The table below lists the band gap and effective hole mass of 9 crystals that contain titanium. All values were calculated with optB88-vdW in VASP. Each crystal structure had first been relaxed using PBEsol.

```
crystal,band gap (eV),hole mass (mₑ)
Ti2SnPbO6 (P4/mmm),1.3,0.4
TiSiC2 (R3m),1.3,1.4
Ba3Ti2PbO9 (Cmmm),1.5,1.3
Ti3SiO8 (C2/m),1.5,2.2
CaTi2SnO6 (Pmm2),1.8,1.2
Hf2TiO6 (P-3m1),1.9,0.7
Hf2TiSnO8 (Immm),1.9,1.9
Sr3ZrTi2O9 (P-3m1),2.2,1.2
TiZnO3 (R-3c),2.4,1.4
```

The effective hole mass ranges from 0.4 mₑ for Ti2SnPbO6 to 2.2 mₑ for Ti3SiO8. There is no discernible relation between the band gap and the effective hole mass in these data.

The calculations leave open whether all of these crystals can be made. Some exist only on paper.